# Calculated Young's modulus and volume per atom for crystals that contain cadmium

The table below lists Young's modulus and volume per atom for 9 crystals that contain cadmium, calculated with LDA in SIESTA 5.4.2. The mean atomic mass needs no calculation. It is fixed by the formula.

```
crystal,structure,Young's modulus (GPa),volume per atom (Å³),mean atomic mass (u)
ZnCdSn2O4,P4/mmm,112.94,13.4,59.9
Li2CdSn,Heusler,67.01,17.1,61.2
Mg2Cd2TeSe3,P3m1,38.76,28.4,79.7
Mg3CdTe3Se,Pmm2,36.32,31.3,80.9
ZnCd2Se3,P3m1,45.03,25.1,87.9
Cd4TeSeS2,I-42m,43.03,27.0,90.0
CdHgSeS,I-4m2,37.69,26.4,106.0
AlCd2AgTe4,I-42m,42.55,31.3,108.8
HgCdSe2,P4/mmm,86.18,22.3,117.7
```

Values of Young's modulus range from 36.32 GPa for Mg3CdTe3Se to 112.94 GPa for ZnCdSn2O4. The table shows a tendency for Young's modulus to be lower where volume per atom is larger. An exception: AlCd2AgTe4 has a volume per atom of 31.3 Å³ against 26.4 Å³ for CdHgSeS, so the larger value, but a Young's modulus of 42.55 GPa against 37.69 GPa, which is higher. Averaged over the 4 crystals that contain tellurium, Young's modulus is 40.16 GPa. Over the other crystals it is 69.77 GPa.